The following table holds 9 crystals of space group Cmm2 that contain sulfur together with their formation energy and lattice parameter a, all calculated by me with PET-OMat-S in UPET 0.3.1. I cannot tell from these calculations whether every crystal here can actually be made. Some of them are known only on paper.

```
crystal       formation energy (eV/atom)   a (Å)
ZrSnSe2S2                         -0.747  8.8415
TaAg3Te2S2                        -0.400  8.4961
TaCuAg2Te2S2                      -0.427  8.4267
Mg3CdSe2S2                        -1.153  8.3351
Zn3CdTeSe2S                       -0.624  8.3220
Li3NbTe2S2                        -0.878  8.3052
Cu2AuAsSe2S2                      -0.071  7.8844
Mg3Be3Cd2S8                       -1.023  7.6175
FeCu3Se2S2                        -0.238  7.5375
```

The formation energy is highest for Cu2AuAsSe2S2, with -0.071 eV/atom, and lowest for Mg3CdSe2S2, with -1.153 eV/atom. No clear tendency links the formation energy to the lattice parameter a among these crystals. Although Mg3CdSe2S2 and Zn3CdTeSe2S have nearly equal lattice parameters a, 8.3351 Å and 8.3220 Å, their formation energies of -1.153 eV/atom and -0.624 eV/atom are clearly different. Of the crystals in the table, 3 contain copper. Their mean formation energy is -0.245 eV/atom, against -0.804 eV/atom for the remaining ones.